**Distance to the site's neighbours and maximum gap near the Fermi level for a set of point defects in crystals that contain sulfur**

The table lists distance to the site's neighbours and maximum gap near the Fermi level for 16 point defects in crystals that contain sulfur, calculated with rev-vdW-DF2 in VASP.

```
crystal    crystal structure                                           defect  mean distance to neighbours (Å)  max. gap near the Fermi level (eV)
Ge2SeS                Pmn2_1  25% Br, +2.4% biaxial strain in the (010) plane                            2.944                               0.597
GeBiSbS4                 R3m                       Pb-doped, cell of 28 atoms                            2.917                               0.269
GeSnS2                Pmn2_1                       Cl-doped, cell of 32 atoms                            2.898                               0.524
W3MoSe6S2               P3m1                                         16.7% Br                            2.653                               0.420
WMo3S8                  Pmm2                       Br-doped, cell of 24 atoms                            2.646                               0.516
Ge4S3O                    Pm                                         6.25% In                            2.601                               0.917
HgS                   P3_221                       Sb-doped, cell of 24 atoms                            2.598                               0.219
Mo4Te5S3                  Pm                       As-doped, cell of 24 atoms                            2.558                               0.453
WMoS4                  P-6m2                                         6.25% Cl                            2.526                               0.536
SnS                     Pnma                                         6.25% Ga                            2.465                               0.470
WSeS                   P-3m1                        P-doped, cell of 24 atoms                            2.435                               0.680
GeS                     Pnma                                         6.25% Li                            2.425                               1.234
TiS3                  P2_1/m                       Te-doped, cell of 32 atoms                            2.402                               0.294
W4TeSe3S4                 Pm                                           25% Cr                            2.399                               0.358
WMoSe2S2               P-6m2                        V-doped, cell of 24 atoms                            2.379                               0.643
GeSb2S4                  R3m                        B-doped, cell of 28 atoms                            1.830                               0.290
```

The table shows no clear relation between distance to the site's neighbours and maximum gap near the Fermi level. The distance to the site's neighbours is largest for Ge2SeS with 25% Br (2.944 Å) and smallest for B-doped GeSb2S4 (1.830 Å). Although GeS with 6.25% Li and W4TeSe3S4 with 25% Cr almost match in distance to the site's neighbours, at 2.425 Å and 2.399 Å, their maximum gaps near the Fermi level differ clearly, at 1.234 eV and 0.358 eV.